**A comparison of band gaps in crystals that contain lutetium**

Using Quantum ESPRESSO with PBE, the band gaps were calculated for 8 crystals that contain lutetium, and the results are collected in the table below. A separate method, PBEsol, was used to relax the crystal structures before these calculations were made. The mean atomic mass in the table is not a result of the calculations. It follows directly from the formula of each crystal.

```
crystal,structure,mean atomic mass (u),band gap (eV)
LuSbAs,C2,123.88,0.000
LuSc2N3,P-3m1,51.15,0.000
LuN,rock salt,94.49,0.182
KLuSn2O6,P4/mmm,54.75,1.488
LuGa2InO6,P-3m1,52.52,2.023
LaLuZr2O7,Imma,55.30,3.109
LuGaO3,R3c,58.54,3.668
LuF3,P-3c1,57.99,8.244
```

No clear tendency links the mean atomic mass to the band gap in these results.